For this entry we calculated the band gaps of 9 crystals that contain fluorine, using LDA as implemented in VASP. Keep in mind that the geometries were taken from a PBEsol relaxation done beforehand. Unlike the other columns, the mean atomic mass is simply worked out from the formula.

<table>
<tr><th>crystal</th><th>structure</th><th>band gap (eV)</th><th>mean atomic mass (u)</th></tr>
<tr><td>LiMg5O3F5</td><td>R3m</td><td>3.84</td><td>19.39</td></tr>
<tr><td>BaIF</td><td>P4/nmm</td><td>3.68</td><td>94.41</td></tr>
<tr><td>TaO2F</td><td>P4_2/mmc</td><td>1.98</td><td>57.99</td></tr>
<tr><td>NbAsF</td><td>Cmmm</td><td>0.00</td><td>62.28</td></tr>
<tr><td>Li2Nb2N3F3</td><td>C2</td><td>1.42</td><td>29.87</td></tr>
<tr><td>PbClF</td><td>P4/nmm</td><td>3.23</td><td>87.22</td></tr>
<tr><td>CsCaF3</td><td>cubic perovskite</td><td>6.97</td><td>46.00</td></tr>
<tr><td>NaAsF6</td><td>Fm-3m</td><td>4.94</td><td>26.49</td></tr>
<tr><td>PbF2</td><td>Pnma</td><td>4.11</td><td>81.73</td></tr>
</table>

No crystal in the table has a band gap above that of CsCaF3 (6.97 eV) or below that of NbAsF (0.00 eV). Plotting the mean atomic mass against the band gap for this set gives no clear pattern.